Using VASP 6.6.1 at the r2SCAN level, we obtain the change in volume per atom, distance to the site's neighbours and density of states near the Fermi level for 6 point defects in crystals that contain carbon. The table below summarizes them.

| crystal | crystal structure | defect | change in volume (%) | mean distance to neighbours (Å) | DOS within 0.4 eV of the Fermi level (states/eV per atom) |
|---|---|---|---|---|---|
| Hf5Al2C3 | R-3m | Cd-doped, cell of 30 atoms | 0.89 | 3.17 | 0.30 |
| Hf4CN3 | I4/mmm | 6.67% B | 0.99 | 2.28 | 0.22 |
| Nb2InC | P6_3/mmc | 25% Cd | -0.09 | 3.12 | 0.41 |
| Ti2CN | P-3m1 | 25% Hf | 5.45 | 2.24 | 0.31 |
| Si2GeC | P3m1 | 25% Ga | 1.73 | 2.08 | 0.13 |
| Hf2TlC | P6_3/mmc | 12.5% S | 1.74 | 2.43 | 0.28 |

Cd-doped Hf5Al2C3 shows the largest distance to the site's neighbours in the table (3.17 Å), while Si2GeC with 25% Ga shows the smallest (2.08 Å). The table shows a general tendency for the distance to the site's neighbours to drop as the change in volume per atom grows. Cd-doped Hf5Al2C3 and Nb2InC with 25% Cd depart from the trend. With a change in volume per atom of 0.89 %, Cd-doped Hf5Al2C3 exceeds Nb2InC with 25% Cd (-0.09 %), yet the distance to the site's neighbours of Cd-doped Hf5Al2C3, 3.17 Å, is larger than that of Nb2InC with 25% Cd, 3.12 Å.